This table brings together 16 crystals that contain selenium and reports their formation energy, density and volume per atom, which we compute with PBE+D3(BJ) in VASP. We derive the mean atomic mass from the formula rather than from the calculations.

| crystal | structure | formation energy (eV/atom) | density (g/cm³) | mean atomic mass (u) | volume per atom (Å³) |
|---|---|---|---|---|---|
| ZrHf2Se4S2 | Cm | −1.45 | 6.52 | 92.02 | 23.42 |
| Zr2Se3S | P-3m1 | −1.42 | 5.26 | 75.24 | 23.73 |
| V2SeS3 | P-3m1 | −0.91 | 4.49 | 46.17 | 17.09 |
| TaMoSe2S2 | Cm | −0.91 | 7.29 | 83.16 | 18.93 |
| Ta2Se3S | Cm | −0.90 | 8.42 | 105.15 | 20.73 |
| TiPtSe4 | P-3m1 | −0.72 | 7.48 | 93.14 | 20.69 |
| HfPtSnSe6 | P3m1 | −0.68 | 7.64 | 107.35 | 23.33 |
| Ta2Mo2TeSe7 | Pm | −0.66 | 8.10 | 102.85 | 21.10 |
| Nb2W2TeSe7 | Pm | −0.64 | 8.15 | 102.82 | 20.95 |
| Al8Te2Se5S | Pm | −0.57 | 3.61 | 56.12 | 25.80 |
| VRe3Se3S5 | P3m1 | −0.44 | 8.00 | 83.90 | 17.40 |
| ReSeS | P3m1 | −0.24 | 9.21 | 99.08 | 17.87 |
| In2Sb2Te5Se | R3m | −0.21 | 6.60 | 119.01 | 29.96 |
| Ge3Se4S2 | P3m1 | −0.20 | 5.18 | 66.43 | 21.30 |
| Sb10Se3 | R-3m | −0.10 | 6.55 | 111.89 | 28.35 |
| Se7S | Cm | 0.11 | 5.33 | 73.11 | 22.80 |

Al8Te2Se5S has the lowest density of the set and ReSeS the highest, with 3.61 g/cm³ and 9.21 g/cm³. Crystals with a higher density tend to have a higher mean atomic mass as well. ReSeS and In2Sb2Te5Se run against this trend: ReSeS has the higher density (9.21 g/cm³ against 6.60 g/cm³), yet its mean atomic mass is lower, 99.08 u against 119.01 u. In2Sb2Te5Se has heavier atoms than ReSeS and is still the less dense crystal. Each atom occupies 29.96 Å³ on average, compared with 17.87 Å³, and this accounts for the difference. The comparison of VRe3Se3S5 with Sb10Se3 gives a further counterexample. Here VRe3Se3S5 has the higher density (8.00 g/cm³ against 6.55 g/cm³), and its mean atomic mass nonetheless is lower (83.90 u against 111.89 u). Although its atoms are heavier, Sb10Se3 is less dense than VRe3Se3S5. The reason is the volume per atom, which is 28.35 Å³ for Sb10Se3 and 17.40 Å³ for VRe3Se3S5. Of the crystals in the table, 3 contain tantalum. Their mean density is 7.94 g/cm³, against 6.46 g/cm³ for the remainder.

Calculations of this kind do not show whether all of these crystals can be made, and some of them exist only on paper.